The table collects the calculated mean nearest-neighbour distance and surface energy of 9 films with (10-10) faces, obtained with SevenNet-l3i5+D3(BJ) as implemented in SevenNet.

```
crystal         crystal structure   film  mean nearest-neighbour distance (Å)  surface energy (J/m²)
CdS(10-10)               wurtzite  7.2 Å                                 2.47                    0.5
AlP(10-10)               wurtzite  6.7 Å                                 2.31                    1.1
ZnO(10-10)               wurtzite  5.7 Å                                 1.90                    1.1
GaP(10-10)               wurtzite  9.9 Å                                 2.32                    0.9
InSb(10-10)              wurtzite  7.9 Å                                 2.83                    0.4
InN(10-10)               wurtzite  6.1 Å                                 2.09                    1.4
GaInS3(10-10)                 R32  5.5 Å                                 2.31                    0.3
AlN(10-10)               wurtzite  8.1 Å                                 1.83                    2.6
Na2MgPb(10-10)           P6_3/mmc  8.9 Å                                 3.05                    0.6
```

Crystals with a higher surface energy tend to have a smaller mean nearest-neighbour distance. An exception to this tendency is provided by Na2MgPb(10-10) and GaInS3(10-10): Na2MgPb(10-10) has the higher surface energy of the two (0.6 J/m² against 0.3 J/m²), yet its mean nearest-neighbour distance (3.05 Å) is larger than that of GaInS3(10-10) (2.31 Å). Values of the surface energy range from 0.3 J/m² for GaInS3(10-10) to 2.6 J/m² for AlN(10-10).